## Calculated formation energy and volume per atom for crystals of three elements

The table below lists 10 crystals of three elements with their formation energy and volume per atom, all calculated with PET-MAD-S 1.6 in UPET.

```
crystal,formation energy (eV/atom),volume per atom (Å³)
Sc2Zr2Al3 (P6/mmm),-0.43,20.1
CaPdBr6 (R-3),-1.12,28.8
WSbAs3 (R-3c),0.33,21.5
Si3Ge4Sn (R3m),0.06,23.1
AlCuRu2 (Heusler),-0.06,13.0
K2ClF (Pma2),-2.51,26.8
GaCuTe2 (I-42d),-0.36,27.4
Na2PtF6 (P-3m1),-2.25,12.4
Mg2CuSn (F-43m),0.07,18.9
SrBrF (P4/nmm),-3.47,22.1
```

The formation energy ranges from -3.47 eV/atom for SrBrF up to 0.33 eV/atom for WSbAs3. In this table, the formation energy and the volume per atom show no clear relation to each other. The 3 crystals that contain fluorine have a mean formation energy of -2.74 eV/atom, while the others have a mean of -0.22 eV/atom.